### Computed elastic constant C33 and band gap of crystals of space group P3m1

Listed are 9 crystals of space group P3m1 with their elastic constant C33 and band gap, all calculated with PBEsol as implemented in CP2K.

```
crystal   C33 (GPa)  band gap (eV)
Cd3TeSeS      77.96           0.00
Si5C         263.33           0.00
SiPb3         49.67           0.00
Si5Sn        160.80           0.00
Pb2SbCl       32.52           0.30
Pb2SbBr       32.78           0.29
SiC2         684.87           1.18
Pb2SbI        30.22           0.25
RuWN2        614.81           0.00
```

The elastic constant C33 ranges from 30.22 GPa for Pb2SbI to 684.87 GPa for SiC2. The table gives no sign of a systematic relation between band gap and elastic constant C33. Going down the group in Pb2SbCl 32.52 GPa, Pb2SbBr 32.78 GPa, Pb2SbI 30.22 GPa, the elastic constant C33 changes direction along the way. For the 4 crystals that contain lead, the mean elastic constant C33 comes to 36.30 GPa, while the other crystals give 360.35 GPa.